For 6 crystals that contain ruthenium, we calculated the volume per atom, density and Fermi velocity with LAK, using VASP. The results are collected in the table below.

| crystal | volume per atom (Å³) | density (g/cm³) | mean Fermi velocity (×10⁵ m/s) |
|---|---|---|---|
| TaRu (CsCl type) | 16.3 | 14.3 | 3.375 |
| NbCo2Ru (P4/mmm) | 13.4 | 9.7 | 3.434 |
| Fe2RuSn (F-43m) | 15.2 | 9.1 | 3.883 |
| NiIrRu2 (P2/m) | 13.6 | 13.8 | 3.922 |
| TaNbRu2 (I4/mmm) | 16.5 | 12.0 | 4.200 |
| PtRu3 (Cu3Au type) | 14.5 | 14.3 | 5.991 |

The Fermi velocity is highest for PtRu3 (5.991 ×10⁵ m/s) and lowest for TaRu (3.375 ×10⁵ m/s). The density and the Fermi velocity do not appear to be related in any systematic way here.